We calculate the maximum atomic spin moment and density of 8 crystals that contain titanium with PBEsol in VASP 6.6.1 and collect the values in the table below. Unlike the other columns, the mean atomic mass follows directly from the formula.

\begin{tabular}{lrrr}
\hline
crystal & max. spin moment of an atom (μB) & density (g/cm³) & mean atomic mass (u) \\
\hline
Ca3TiCoO6 (R-3c) & 2.458 & 4.18 & 29.4 \\
HfTi2VO8 (P-4m2) & 0.862 & 5.35 & 37.8 \\
HfTi2VS8 (P2/m) & 0.800 & 4.39 & 48.5 \\
HfTi2WO8 (Pmmm) & 0.361 & 7.26 & 48.8 \\
La3TiO6 (P-62m) & 0.452 & 4.70 & 56.1 \\
TiGaFe2 (Heusler) & 0.564 & 8.01 & 57.3 \\
TiCrSb2 (P-3m1) & 2.418 & 7.04 & 85.8 \\
TiCu2Au (P4/mmm) & 0.341 & 11.00 & 93.0 \\
\hline
\end{tabular}

The table shows a tendency for the maximum atomic spin moment to decrease as the density increases. TiCrSb2 breaks the pattern relative to HfTi2VS8. Its density is higher (7.04 g/cm³ against 4.39 g/cm³), and still its maximum atomic spin moment is larger (2.418 μB against 0.800 μB). Of all entries, Ca3TiCoO6 reaches the largest maximum atomic spin moment (2.458 μB), while TiCu2Au stays at the smallest (0.341 μB).